### A table of defect formation energy and maximum shift of a host atom for point defects in crystals that contain niobium

The table below lists the defect formation energy and maximum shift of a host atom of 8 point defects in crystals that contain niobium, and every value in it was calculated with LDA in Quantum ESPRESSO 7.5.

```
crystal    crystal structure                                             defect  defect formation energy (eV)  max. shift of a host atom (Å)
NbO                    Pm-3m                   H interstitial, cell of 25 atoms                         -0.67                           0.01
NbBO4               I4_1/amd                        B vacancy, cell of 35 atoms                         11.69                           0.07
Hf3Nb2Ga3           P6_3/mcm                       Nb vacancy, cell of 31 atoms                          3.38                           0.07
Ti3NbSi4                Pmmm         Si vacancy (site 2 of 2), cell of 31 atoms                          2.20                           0.08
ZrNbO4                 P-4m2                Nb-on-Zr antisite, cell of 24 atoms                          3.27                           0.10
BaNbO3              P6_3/mmc                   H interstitial, cell of 31 atoms                          0.90                           0.22
NaLiNb2O6                 R3  Li-on-Nb antisite (site 1 of 2), cell of 40 atoms                         12.59                           0.30
ScNbPb2O6               Amm2                  Nb interstitial, cell of 31 atoms                          2.97                           0.64
```

If we compare the defect formation energy with the maximum shift of a host atom, no clear pattern appears in these data. Of all the crystals listed, the Nb interstitial in ScNbPb2O6 has the largest maximum shift of a host atom (0.64 Å) and the H interstitial in NbO the smallest (0.01 Å).